### Crystals that contain palladium compared by densities of states near the Fermi level

In this section we look at 13 crystals that contain palladium, whose densities of states near the Fermi level were calculated with rev-vdW-DF2 in CP2K and are given in the table below. The crystal structures used here had been relaxed beforehand with PBE. Unlike the other columns, the mean atomic mass is not calculated but simply read off from the formula.

| crystal | structure | DOS within 0.2 eV of the Fermi level (states/eV per atom) | mean atomic mass (u) |
|---|---|---|---|
| SrZrAl4Pd4 | P4mm | 0.622 | 71 |
| Ti2Pd3 | Cmcm | 0.812 | 83 |
| SrZrGa4Pd4 | P4mm | 0.574 | 88 |
| PdPtSi2 | Pmc2_1 | 0.254 | 89 |
| Al2Au3Pd3 | R-3m | 0.357 | 121 |
| Pd2Pt4Si3 | Amm2 | 0.232 | 120 |
| Au3Pd3Sb2 | R-3m | 0.358 | 144 |
| Mg2ZnPd | Heusler | 0.307 | 55 |
| PdGe | Pnma | 0.256 | 90 |
| SrZrPd4Si4 | P4mm | 0.529 | 72 |
| HgPd | P2_13 | 0.432 | 154 |
| PdSi | Pnma | 0.286 | 67 |
| Au3Pd3Sn2 | R-3m | 0.438 | 143 |

In the table, Ti2Pd3 has the highest density of states near the Fermi level and Pd2Pt4Si3 the lowest, with values of 0.812 states/eV per atom and 0.232 states/eV per atom respectively. The density of states near the Fermi level does not appear to follow the mean atomic mass in any clear way across this table.

The crystals SrZrGa4Pd4 and PdPtSi2 have nearly the same mean atomic mass, 88 u and 89 u, yet their density of states near the Fermi level differs clearly, at 0.574 states/eV per atom for SrZrGa4Pd4 and 0.254 states/eV per atom for PdPtSi2. For the 3 crystals that contain zirconium, the mean density of states near the Fermi level is 0.575 states/eV per atom, and for all the others it is 0.373 states/eV per atom.

Calculations of this kind do not tell us whether all of these crystals can actually be made, and some of them exist only on paper.